This section reports the density, maximum zone-centre phonon frequency without LO shift, minimum optical phonon frequency and mean nearest-neighbour distance of 13 crystals that contain cobalt. The values were computed at the SevenNet-l3i5 level using SevenNet 0.13.0.

```
crystal       structure  density (g/cm³)  max. phonon at Γ, no LO shift (cm⁻¹)  min. optical phonon at Γ (cm⁻¹)  mean nearest-neighbour distance (Å)
ZnCoTe2           P-3m1              7.8                                 141.0                               30                               2.6678
CoCuAu2Sn4         P2/m             10.0                                 181.4                               36                               2.6561
MnCoNiPt           Pmmm             12.0                                 249.0                               65                               2.5926
Fe3Co2Ni          P-3m1              8.7                                 260.6                             -103                               2.3952
Co2Cu            I4/mmm              8.8                                 284.6                              140                               2.4512
NbAlCo2          P4/mmm              7.6                                 297.5                              120                               2.5160
Ti2NbCo8W          Pmm2              9.5                                 345.7                               11                               2.4675
Al7Co4Ni3          P3m1              5.5                                 396.7                               31                               2.4407
Al4CoRhIr2       P4/mmm             10.3                                 407.9                               91                               2.5506
CoMoSi4          P4/mmm              5.2                                 413.5                              174                               2.4056
Co2Ni2RuSi10        R3m              5.1                                 439.3                               51                               2.3154
FeCoB2             Amm2              7.2                                 647.2                              205                               1.9858
LaYCo2O6          P-3m1              5.4                                 801.6                             -153                               1.9905
```

A larger mean nearest-neighbour distance usually goes together with a higher density in this table. The tendency does not hold for ZnCoTe2 and Ti2NbCo8W. Of the two, ZnCoTe2 has the larger mean nearest-neighbour distance, at 2.6678 Å compared with 2.4675 Å. Its density, however, is lower: 7.8 g/cm³ compared with 9.5 g/cm³.

In this table, an imaginary frequency is written as a negative one. Any negative entry therefore signals an instability of the structure in this form.